Fermi velocities of crystals that contain palladium

VASP 6.6.1 was used to calculate Fermi velocities at the revTPSS level for 10 crystals that contain palladium, and the table reports the values obtained. Structures used in these calculations had been relaxed with PBE. The column for mean atomic mass is derived from the composition alone.

```
crystal    structure  mean Fermi velocity (×10⁵ m/s)  mean atomic mass (u)
CoNiPd         P-6m2                            2.49                    75
Pd3Ge     Cu3Au type                            2.52                    98
CoPd            R-3m                            3.53                    83
FePd            R-3m                            3.72                    81
NaPdPtSb        P3m1                            5.12                   112
TaPd3         I4/mmm                            5.21                   125
PdPtBiSb        P3m1                            7.06                   158
NiPdSn2        P-3m1                            7.23                   101
PdPtPbSb        P3m1                            7.41                   158
CdPdPtSb        P3m1                            8.12                   134
```

The data show a tendency for a higher mean atomic mass to go with a higher Fermi velocity. The tendency does not hold for Pd3Ge compared with FePd. Although the mean atomic mass of Pd3Ge is higher (98 u against 81 u), its Fermi velocity, 2.52 ×10⁵ m/s, is lower than the 3.72 ×10⁵ m/s of FePd. Fermi velocity ranges from 2.49 ×10⁵ m/s for CoNiPd to 8.12 ×10⁵ m/s for CdPdPtSb. Of the crystals in the table, 4 contain platinum. Their mean Fermi velocity is 6.93 ×10⁵ m/s, compared with 4.12 ×10⁵ m/s for the others.